Crystals that contain silicon, computed volume per atom, formation energy and density

For 14 crystals that contain silicon, volume per atom, formation energy and density were calculated with r2SCAN+D3(BJ), using GPAW. The results are tabulated below.

\begin{tabular}{lrrrr}
\hline
crystal & structure & volume per atom (Å³) & formation energy (eV/atom) & density (g/cm³) \\
\hline
Si5Ge4C3 & P3m1 & 16.88 & 0.76 & 3.83 \\
SiSe2 & Pa-3 & 19.15 & -0.02 & 5.38 \\
CdSiN2 & P-6m2 & 14.03 & 0.99 & 4.99 \\
SiSe2 & CdI2 type & 21.40 & -0.39 & 4.81 \\
SiAs2C & Pmn2\_1 & 16.94 & 0.54 & 4.65 \\
SiSeS & P3m1 & 19.80 & -0.53 & 3.89 \\
SiSe2 & Ibam & 27.71 & -0.49 & 3.72 \\
SiC & Cmmm & 14.38 & 0.28 & 2.32 \\
SiH & P-3m1 & 15.81 & 0.05 & 1.53 \\
SiS2 & I-42d & 21.58 & -0.81 & 2.36 \\
SiP & R3m & 20.38 & -0.17 & 2.41 \\
Ga4SiGeSe2 & I-4 & 23.23 & -0.32 & 4.80 \\
Ga2SiSe & I-42d & 23.00 & -0.29 & 4.45 \\
SiS2 & Ibam & 24.06 & -0.81 & 2.12 \\
\hline
\end{tabular}

For the 3 crystals that contain sulfur, the mean formation energy comes to -0.72 eV/atom. The other crystals give 0.09 eV/atom. The table shows volume per atom falling as formation energy rises. Crystals with a higher formation energy mostly have a smaller volume per atom. An exception: Ga2SiSe has a higher formation energy than SiSeS (-0.29 eV/atom, -0.53 eV/atom), while its volume per atom of 23.00 Å³ is larger than the 19.80 Å³ of SiSeS.